The table lists the work function and density of states near the Fermi level of 16 films with (100) faces, calculated with r2SCAN in VASP. Before these calculations, the structures were relaxed with PBEsol.

```
crystal          crystal structure                    film  work function (eV)  DOS within 0.2 eV of the Fermi level (states/eV per atom)
TiGa3(100)                  I4/mmm                   7.5 Å               4.481                                                      0.647
Ta3NbN4(100)                  Imm2                   7.3 Å               4.483                                                      0.456
NbCrN(100)                  P4/nmm                   6.0 Å               3.878                                                      0.744
TiAl2(100)                    Cmmm                   3.9 Å               4.247                                                      0.666
FeNi3(100)                    Pmmn                   6.0 Å               5.053                                                      0.882
TiAl3(100)                  I4/mmm                   3.8 Å               4.344                                                      0.988
ThSb2(100)                       –  9 Å, Sb at the surface               4.940                                                      0.618
TaNb3N4(100)                  Imm2                   7.3 Å               4.264                                                      0.484
NbWSi4(100)                   Cmmm                   4.6 Å               4.298                                                      0.555
CaSi(100)                     Cmcm                  13.5 Å               3.618                                                      0.434
NiAs2(100)                    Pnnm                   9.3 Å               4.852                                                      0.286
GaMoAs(100)                   I4mm                   6.6 Å               4.501                                                      0.701
TaMo(100)                     Cmmm                   9.6 Å               3.843                                                      1.129
Na2AlTlSi2(100)                  –  8 Å, Tl at the surface               3.672                                                      0.357
TiNbSi4(100)                  Pmma                   3.6 Å               4.422                                                      0.633
Zr4CuAg(100)                  C2/m                  11.4 Å               3.862                                                      1.367
```

At 1.367 states/eV per atom, the density of states near the Fermi level of Zr4CuAg(100) is the highest in the table. That of NiAs2(100), 0.286 states/eV per atom, is the lowest. Across this table, the work function gives no clear guide to the density of states near the Fermi level. NbCrN(100) and Zr4CuAg(100) have nearly the same work function (3.878 eV and 3.862 eV) but clearly different densities of states near the Fermi level (0.744 states/eV per atom and 1.367 states/eV per atom).